## Survey of lattice parameter a and minimum direct gap across crystals of space group Fm-3m that contain oxygen

The lattice parameter a and minimum direct gap tabulated here were calculated for 7 crystals of space group Fm-3m that contain oxygen. The calculations used r2SCAN and were run in VASP. The column for mean atomic mass follows from each formula alone and is independent of the calculations.

```
crystal    mean atomic mass (u)  a (Å)  minimum direct gap (eV)
Ba2CaWO6                   59.5  8.422                     3.29
Ca2TaBiO6                  56.6  8.455                     2.30
Sr2TaAlO6                  47.9  7.794                     4.11
HgPb2TeO6                  83.9  8.336                     0.75
Ca2ZrPbO6                  47.5  8.303                     3.53
Ba2TiSiO6                  44.7  7.775                     2.62
Sr2MgWO6                   47.9  7.912                     3.34
```

In terms of lattice parameter a, Ca2TaBiO6 (8.455 Å) and Ba2TiSiO6 (7.775 Å) mark the two ends of the range. As a rule, though not without exceptions, the crystals with a larger lattice parameter a are also those with a higher mean atomic mass. Ca2TaBiO6 and HgPb2TeO6 illustrate an exception: the lattice parameter a of Ca2TaBiO6 (8.455 Å) is larger than that of HgPb2TeO6 (8.336 Å), but the mean atomic mass of Ca2TaBiO6 (56.6 u) is lower than that of HgPb2TeO6 (83.9 u). Among the crystals that contain calcium, 3 in all, the mean lattice parameter a comes to 8.393 Å, whereas the other entries give a mean of 7.954 Å.